# A table of work function, mean nearest-neighbour distance, surface energy and density of states near the Fermi level for films that contain antimony

For this part of the report we calculated the work function, mean nearest-neighbour distance, surface energy and density of states near the Fermi level of 8 films that contain antimony using PBEsol in Quantum ESPRESSO, and the results are collected in the table.

\begin{tabular}{lrrrrrr}
\hline
crystal & crystal structure & film & work function (eV) & mean nearest-neighbour distance (Å) & surface energy (J/m²) & DOS within 0.2 eV of the Fermi level (states/eV per atom) \\
\hline
TiCrSb2(11-20) & P-3m1 & 8.1 Å & 4.4 & 2.6800 & 1.36 & 0.65 \\
Mn2Sb(100) & P4/nmm & 3.9 Å & 4.2 & 2.6423 & 1.27 & 0.95 \\
NiCuSb2(11-20) & P-3m1 & 6.1 Å & 4.7 & 2.5338 & 1.03 & 0.56 \\
CrPdSb2(10-10) & P-3m1 & 10.6 Å & 4.7 & 2.6874 & 0.91 & 0.56 \\
VGe2Sb(11-20) & R3m & 5.4 Å & 4.3 & 2.5074 & 0.70 & 0.50 \\
YSb(001) & rock salt & 18.4 Å & 4.2 & 3.0288 & 0.63 & 0.12 \\
AuSb2(001) & Pa-3 & 10.0 Å & 4.3 & 2.7082 & 0.45 & 0.37 \\
ZnSnSb2(001) & P-4m2 & 18.8 Å & 4.6 & 2.8700 & 0.20 & 0.29 \\
\hline
\end{tabular}

Looking at the surface energy, the two ends are TiCrSb2(11-20) (1.36 J/m²) and ZnSnSb2(001) (0.20 J/m²). When we compare the density of states near the Fermi level with the surface energy, we see that a higher density of states near the Fermi level usually comes with a higher surface energy. Mn2Sb(100) and TiCrSb2(11-20) depart from this pattern. The density of states near the Fermi level is higher for Mn2Sb(100) (0.95 states/eV per atom) than for TiCrSb2(11-20) (0.65 states/eV per atom), yet the surface energy of Mn2Sb(100), at 1.27 J/m², is lower than the 1.36 J/m² found for TiCrSb2(11-20).